## Results for elemental crystals: density and volume per atom

The table below lists the density and volume per atom of 10 elemental crystals, which we calculate with optPBE-vdW in VASP 6.6.1.

```
crystal  structure  density (g/cm³)  volume per atom (Å³)
Ag             fcc             10.0                  18.0
Si         diamond              2.3                  20.6
Te            R-3m              6.3                  33.7
C         P6_3/mmc              3.5                   5.8
Pt             fcc             20.4                  15.9
Ge         diamond              5.0                  24.1
Os             hcp             21.8                  14.5
Si          P6/mmm              3.0                  15.5
Ru             hcp             12.1                  13.9
Ni             fcc              8.9                  11.0
```

The density is highest for Os, at 21.8 g/cm³, and lowest for Si (diamond), at 2.3 g/cm³. We find no clear connection between the volume per atom and the density of these crystals. Density depends only on the mean atomic mass and the volume per atom. In units of u and Å³, the density in g/cm³ is 1.6605 times mass over volume.